# Calculated volume per atom, density and formation energy for crystals that contain palladium

Below you find the volume per atom, density and formation energy of 21 crystals that contain palladium. None of these values were measured. They were calculated with r2SCAN in the unnamed plane-wave code.

```
crystal            volume per atom (Å³)  density (g/cm³)  formation energy (eV/atom)
Fe4NiPd3B8 (Cm)                    8.66              8.2                      -0.077
NiPdO2 (R-3m)                     10.56              7.7                      -0.834
In2CuAg4Pd (Pmm2)                 17.15             10.1                      -0.108
Al3Pd5 (Cmmm)                     14.31              8.9                      -0.811
CuAuPd2Sn (P3m1)                  17.87             11.0                      -0.129
ThPd3 (P6_3/mmc)                  18.51             12.4                      -0.958
Sr2ZrPdO6 (Fm-3m)                 13.01              6.0                      -2.616
MgPd2Pt5 (I4/mmm)                 15.11             16.7                      -0.352
PdPt3TeSe3 (Pm)                   22.91              9.6                      -0.338
VPdSiGe (Pm)                      14.91              7.2                      -0.302
CsKPdBr4 (Pmmm)                   38.50              3.7                      -1.471
AlPd8 (I4/mmm)                    14.70             11.0                      -0.315
Pd2SiGe (P4/mmm)                  15.20              8.6                      -0.217
Ni3Pd3Sn2 (Pm)                    14.36             10.6                      -0.253
Pd3P (Pnma)                       14.65              9.9                      -0.516
Mn2PdIr (P4/mmm)                  14.48             11.7                      -0.421
MgPd4O8 (R-3m)                    12.41              5.9                      -0.741
K4PdPt (R-3m)                     37.18              3.4                       0.030
VPdPt (Pmmn)                      14.26             13.7                      -0.453
Li2Pd3SN8 (R-3m)                  10.57              5.4                       0.816
CuAuPd (P2/m)                     14.81             13.7                      -0.072
```

The formation energy is highest for Li2Pd3SN8. Its value is 0.816 eV/atom. The formation energy is lowest for Sr2ZrPdO6. Its value is -2.616 eV/atom. Does the formation energy depend on the volume per atom here? The table gives no clear sign of it. Take the 3 crystals that contain oxygen. Their formation energy averages -1.397 eV/atom. The other crystals average -0.330 eV/atom. A similar volume per atom does not mean a similar formation energy. NiPdO2 has 10.56 Å³ and Li2Pd3SN8 has 10.57 Å³. Yet their formation energy values are -0.834 eV/atom and 0.816 eV/atom.